**Change in volume per atom and distance to the site's neighbours of point defects in crystals that contain platinum**

For 9 point defects in crystals that contain platinum, the change in volume per atom and distance to the site's neighbours were calculated with PBE using VASP 6.6.1, and the results are given below.

```
crystal      crystal structure                                           defect  change in volume (%)  mean distance to neighbours (Å)
LiPt2              cubic Laves                                           25% Bi                 4.009                            3.204
Cs4PdPtC4                P-3m1                                           25% Ba                −6.158                            3.836
Pt4SiGe                   Cmmm                       In-doped, cell of 24 atoms                 2.064                            2.673
Ni7Pt                    Fm-3m                       Cu-doped, cell of 32 atoms                 0.227                            2.561
AlPt3               Cu3Au type                       In-doped, cell of 32 atoms                 1.353                            2.838
NiPtSi2                 Pmn2_1  25% Pd, −3.6% biaxial strain in the (010) plane                 1.732                            2.650
BaPt5                   P6/mmm                                         3.33% Ag                 0.324                            2.761
Ni5Pt2IrSi4               P3m1                                           20% Ag                 4.005                            2.746
FeNiPt2                 P4/mmm                                           25% Al                 0.839                            2.697
```

At the upper end of the range of change in volume per atom lies LiPt2 with 25% Bi with 4.009 %. At the lower end lies Cs4PdPtC4 with 25% Ba with −6.158 %. Within this set of crystals, the distance to the site's neighbours cannot be inferred from the change in volume per atom, since no clear connection between the two is present.